Here are 10 crystals that contain cadmium with their band gap, density and effective electron mass. The values were calculated with r2SCAN+D3(BJ), using VASP 6.6.1.

| crystal | band gap (eV) | density (g/cm³) | electron mass (mₑ) |
|---|---|---|---|
| CsCdF3 (cubic perovskite) | 4.10 | 5.6 | 0.4 |
| CdBr2 (R-3m) | 3.40 | 5.2 | 0.3 |
| CdCl2 (R-3m) | 4.11 | 4.1 | 0.4 |
| Cd3Bi2S2Cl8 (C2/m) | 3.05 | 4.7 | 0.8 |
| CdPbTe2 (R3m) | 0.74 | 6.2 | 0.3 |
| ZnCdSn2O4 (P4mm) | 1.14 | 6.7 | 0.4 |
| MgCd2Cl6 (P-31m) | 4.44 | 3.6 | 0.4 |
| CdI2 (P3m1) | 2.70 | 5.6 | 0.7 |
| MgCdH4O4 (C2/m) | 3.09 | 3.9 | 0.4 |
| Zn3CdCl8 (R-3m) | 4.69 | 3.7 | 0.4 |

- Zn3CdCl8 has the largest band gap in the table, at 4.69 eV. The smallest band gap belongs to CdPbTe2, at 0.74 eV.
- The density and the band gap mostly move in opposite directions here, with a higher density usually meaning a smaller band gap.
- The tendency does not hold for CsCdF3 and Cd3Bi2S2Cl8. Although CsCdF3 has a higher density (5.6 g/cm³ against 4.7 g/cm³), its band gap (4.10 eV) is larger than that of Cd3Bi2S2Cl8 (3.05 eV).
- Averaged over the 4 crystals that contain chlorine, the band gap is 4.07 eV. For the remaining crystals the mean is 2.53 eV.